### Calculated values of density and mean nearest-neighbour distance for crystals that contain germanium

This table holds calculated values, not measured ones: the density and mean nearest-neighbour distance of 13 crystals that contain germanium, obtained with CHGNet 0.3.0 in the chgnet package. Unlike the other columns, the mean atomic mass follows from the formula alone.

| crystal | mean atomic mass (u) | density (g/cm³) | mean nearest-neighbour distance (Å) |
|---|---|---|---|
| GePb (zinc blende) | 140 | 6.81 | 2.809 |
| BaMnGe (P4/nmm) | 88 | 4.80 | 2.821 |
| NiRuGe2 (Pmn2_1) | 76 | 8.74 | 2.421 |
| SrLi2HfGe2 (P-62m) | 71 | 5.70 | 2.756 |
| FeGe2 (I4/mcm) | 67 | 7.73 | 2.536 |
| SiGe3 (P3m1) | 61 | 4.45 | 2.452 |
| Hf3GeO8 (P-43m) | 61 | 9.39 | 1.967 |
| Ba2GeO4 (I4/mmm) | 59 | 6.30 | 2.187 |
| Zr2HfGeO8 (Amm2) | 47 | 6.75 | 1.968 |
| GeC (R-3m) | 42 | 5.49 | 1.800 |
| Ge3N4 (Fd-3m) | 39 | 6.32 | 1.944 |
| Ca2GeO4 (I4/mmm) | 31 | 4.25 | 2.007 |
| Si3GeO8 (R-3) | 24 | 5.00 | 1.821 |

The largest mean nearest-neighbour distance in the table belongs to BaMnGe, at 2.821 Å, and the smallest to GeC, at 1.800 Å. A larger mean nearest-neighbour distance usually goes with a higher mean atomic mass here. FeGe2 and NiRuGe2 go against this: with 2.536 Å against 2.421 Å, FeGe2 has the larger mean nearest-neighbour distance, while its mean atomic mass (67 u) is lower than that of NiRuGe2 (76 u). A further exception is Ca2GeO4. Its mean nearest-neighbour distance is larger than that of Hf3GeO8 (2.007 Å against 1.967 Å), yet its mean atomic mass is lower (31 u against 61 u).